## Data set: elastic constant C11 and elastic constant C33 of crystals of space group R3

We calculate the elastic constant C11 and elastic constant C33 of 9 crystals of space group R3 with MACE-MPA-0, running MACE, and collect the results in this table.

| crystal | C11 (GPa) | C33 (GPa) |
|---|---|---|
| GaFeSb2O6 | 158.21 | 104 |
| Mg2HfTiO6 | 294.59 | 237 |
| Ag2WSnS6 | 40.33 | 53 |
| Ni3PtGe4 | 150.35 | 154 |
| Mn2CoSnO6 | 179.06 | 206 |
| KLiNbBiO6 | 115.64 | 140 |
| TiNi2SnO6 | 293.95 | 259 |
| NiPd3Si4 | 161.71 | 256 |
| Zn2GePbO6 | 279.39 | 226 |

The table's highest elastic constant C33 belongs to TiNi2SnO6 (259 GPa), its lowest to Ag2WSnS6 (53 GPa). Crystals with a higher elastic constant C11 mostly have a higher elastic constant C33 as well. Zn2GePbO6 breaks the pattern relative to NiPd3Si4. Its elastic constant C11 is higher (279.39 GPa against 161.71 GPa), while its elastic constant C33 is lower (226 GPa against 256 GPa).